This table gathers density of states near the Fermi level and longitudinal speed of sound for 17 crystals that contain platinum. All of them came from HSE06 calculations run in the unnamed plane-wave code.

```json
[
  {"crystal": "PtPb (NiAs type)", "DOS within 0.2 eV of the Fermi level (states/eV per atom)": 0.356, "longitudinal speed of sound (km/s)": 3.24},
  {"crystal": "CoPtH6 (R-3)", "DOS within 0.2 eV of the Fermi level (states/eV per atom)": 0.061, "longitudinal speed of sound (km/s)": 3.47},
  {"crystal": "Co3Pt (Cu3Au type)", "DOS within 0.2 eV of the Fermi level (states/eV per atom)": 0.332, "longitudinal speed of sound (km/s)": 4.25},
  {"crystal": "CoPt3 (Cu3Au type)", "DOS within 0.2 eV of the Fermi level (states/eV per atom)": 0.574, "longitudinal speed of sound (km/s)": 4.26},
  {"crystal": "Ta3Pt (Pm-3n)", "DOS within 0.2 eV of the Fermi level (states/eV per atom)": 0.914, "longitudinal speed of sound (km/s)": 4.73},
  {"crystal": "Pt4Mo (I4/m)", "DOS within 0.2 eV of the Fermi level (states/eV per atom)": 0.649, "longitudinal speed of sound (km/s)": 4.82},
  {"crystal": "Pt3Re (I4/mmm)", "DOS within 0.2 eV of the Fermi level (states/eV per atom)": 0.492, "longitudinal speed of sound (km/s)": 4.98},
  {"crystal": "TiAlPt2 (P4/mmm)", "DOS within 0.2 eV of the Fermi level (states/eV per atom)": 0.349, "longitudinal speed of sound (km/s)": 5.00},
  {"crystal": "VPt2 (Immm)", "DOS within 0.2 eV of the Fermi level (states/eV per atom)": 0.488, "longitudinal speed of sound (km/s)": 5.07},
  {"crystal": "NbAl5Pt2 (I4/mmm)", "DOS within 0.2 eV of the Fermi level (states/eV per atom)": 0.360, "longitudinal speed of sound (km/s)": 5.32},
  {"crystal": "PtRhSi (half-Heusler)", "DOS within 0.2 eV of the Fermi level (states/eV per atom)": 0.263, "longitudinal speed of sound (km/s)": 5.34},
  {"crystal": "Pt2WMo (P4/mmm)", "DOS within 0.2 eV of the Fermi level (states/eV per atom)": 0.553, "longitudinal speed of sound (km/s)": 5.39},
  {"crystal": "Al4Ni3Pt (Cmmm)", "DOS within 0.2 eV of the Fermi level (states/eV per atom)": 0.281, "longitudinal speed of sound (km/s)": 5.53},
  {"crystal": "NiPtSi2 (Pmn2_1)", "DOS within 0.2 eV of the Fermi level (states/eV per atom)": 0.230, "longitudinal speed of sound (km/s)": 5.57},
  {"crystal": "PtSi2 (Pnnm)", "DOS within 0.2 eV of the Fermi level (states/eV per atom)": 0.262, "longitudinal speed of sound (km/s)": 5.71},
  {"crystal": "Zr3Al3Cu2Pt (P-62m)", "DOS within 0.2 eV of the Fermi level (states/eV per atom)": 0.368, "longitudinal speed of sound (km/s)": 5.79},
  {"crystal": "Ti3Co4Pt (R-3m)", "DOS within 0.2 eV of the Fermi level (states/eV per atom)": 0.448, "longitudinal speed of sound (km/s)": 5.88}
]
```

At one end of the range was Ti3Co4Pt, with a longitudinal speed of sound of 5.88 km/s. At the other was PtPb, with 3.24 km/s. The longitudinal speeds of sound did not follow the densities of states near the Fermi level in any evident way. Similar densities of states near the Fermi level did not mean similar longitudinal speeds of sound: PtPb and NbAl5Pt2 had 0.356 states/eV per atom and 0.360 states/eV per atom, but 3.24 km/s and 5.32 km/s. The 3 crystals that contain silicon had a mean longitudinal speed of sound of 5.54 km/s, the rest one of 4.84 km/s.